Calculated Fermi velocity and maximum atomic spin moment for crystals that contain nickel

This brief covers 6 crystals that contain nickel. The Fermi velocity and maximum atomic spin moment in the table come from my r2SCAN calculations in VASP 6.6.1. I used structures that had already been relaxed with LDA. The mean atomic mass is not a calculated result. It follows directly from the formula.

| crystal | mean Fermi velocity (×10⁵ m/s) | mean atomic mass (u) | max. spin moment of an atom (μB) |
|---|---|---|---|
| NiPt (R-3m) | 5.460 | 126.89 | 0.924 |
| CoNiCuPt (Pmmm) | 4.849 | 94.06 | 2.125 |
| NiPd (R-3m) | 4.712 | 82.56 | 0.946 |
| FeNiB2 (Amm2) | 4.643 | 34.04 | 1.423 |
| FeCoNiPt (P4mm) | 3.903 | 92.14 | 2.953 |
| Fe2CoNi (P4/mmm) | 3.060 | 57.33 | 2.927 |

Where the Fermi velocity is higher, the maximum atomic spin moment is usually smaller. I note an exception in CoNiCuPt and NiPd. The Fermi velocity is 4.849 ×10⁵ m/s for CoNiCuPt and 4.712 ×10⁵ m/s for NiPd, and the maximum atomic spin moment is 2.125 μB and 0.946 μB, so the maximum atomic spin moment of CoNiCuPt is larger. The Fermi velocity is highest for NiPt and lowest for Fe2CoNi, at 5.460 ×10⁵ m/s and 3.060 ×10⁵ m/s respectively. For the 3 entries that contain iron, the mean Fermi velocity comes to 3.869 ×10⁵ m/s. For the others it is 5.007 ×10⁵ m/s.